For 19 crystals of space group Cmmm, the volume per atom and formation energy were calculated with PBE. The calculations were done in VASP. The table shows the results. Unlike the other values, the mean atomic mass is not a result of the calculations. It is taken from the formula.

```
crystal       mean atomic mass (u)  volume per atom (Å³)  formation energy (eV/atom)
CaZnAl8Co2                    36.6                 17.22                      -0.346
HfTi3N4                       47.3                 10.17                      -1.723
TaV2MoO8                      42.2                 10.98                      -2.355
TaV3O8                        38.5                 10.57                      -2.506
NdMn2In9                     107.3                 23.79                       0.025
Dy7Er4Mn4Pb9                 162.1                 25.71                      -0.244
TiNb                          70.4                 17.52                       0.037
HfTiCo4Si4                    57.4                 13.12                      -0.689
NbWO4                         56.8                 11.65                      -2.185
Fe4Co3Ni                      57.4                 11.50                      -0.023
ScNbN2O                       36.4                 16.51                      -1.832
TiTaN                         80.9                 13.01                      -1.073
TaFeS4                        60.8                 18.19                      -0.560
Er2Mn3B6                      51.3                 10.68                      -0.488
Y4Fe13B4                      53.6                 14.16                      -0.013
Dy11V4Hg9                    158.2                 24.66                      -0.175
SmMn5Cr2C2                    55.3                 11.35                       0.090
AlCu2Ir                       86.6                 13.34                      -0.162
Y11Co4Bi9                    128.9                 25.69                      -0.493
```

Dy7Er4Mn4Pb9 has a volume per atom of 25.71 Å³. This is the largest volume per atom in the table. HfTi3N4 has the smallest volume per atom, at 10.17 Å³. In most cases, a higher mean atomic mass goes with a larger volume per atom. The trend does not hold for Fe4Co3Ni and CaZnAl8Co2. Fe4Co3Ni has a mean atomic mass of 57.4 u, while CaZnAl8Co2 has 36.6 u. However, Fe4Co3Ni has a volume per atom of 11.50 Å³, which is smaller than the 17.22 Å³ of CaZnAl8Co2.

We should keep one limit in mind. These calculations cannot tell whether each crystal can actually be made. Some are only known on paper.